A look at volume per atom and formation energy across crystals that contain niobium

Below you'll find the volume per atom and formation energy of 12 crystals that contain niobium. Everything was calculated in VASP at the PBE level. The mean atomic mass follows directly from the chemical formula, so no calculation was needed for it.

| crystal | volume per atom (Å³) | mean atomic mass (u) | formation energy (eV/atom) |
|---|---|---|---|
| ZrHf2NbO8 (Pmm2) | 11.18 | 55.76 | -3.1888 |
| LaNbSi2O8 (I-4m2) | 12.12 | 34.66 | -2.7938 |
| NbBiO4 (I-4m2) | 16.09 | 60.98 | -2.0531 |
| Sr4ScNbS8 (C2/m) | 25.52 | 53.20 | -1.6956 |
| ZrNbCN (R3m) | 11.78 | 52.54 | -1.1250 |
| Nb3CN2 (Immm) | 11.00 | 53.12 | -0.9042 |
| ScNbB4 (Pmmm) | 9.49 | 30.18 | -0.8971 |
| NbW3Si8 (Immm) | 13.92 | 72.43 | -0.3731 |
| TaNbC2 (Pm) | 12.14 | 74.47 | -0.1578 |
| NbRu3 (Cu3Au type) | 14.74 | 99.03 | -0.1363 |
| Ta3Nb3HgSn (R3) | 18.73 | 142.61 | 0.0626 |
| Nb2Cu (P4/mmm) | 18.16 | 83.12 | 0.6339 |

In most cases, a crystal with a higher mean atomic mass also has a larger volume per atom. It doesn't hold for TaNbC2 compared with Sr4ScNbS8. Its mean atomic mass is higher (74.47 u against 53.20 u), yet its volume per atom, at 12.14 Å³, is smaller than that of Sr4ScNbS8, at 25.52 Å³. Sr4ScNbS8 has the largest volume per atom here, 25.52 Å³. At the other end is ScNbB4, with 9.49 Å³.

Measured volumes are usually a bit smaller than those from PBE, so the calculated densities run slightly low. One caveat: whether all of these crystals can be made is not something this kind of calculation shows, and some exist only on paper.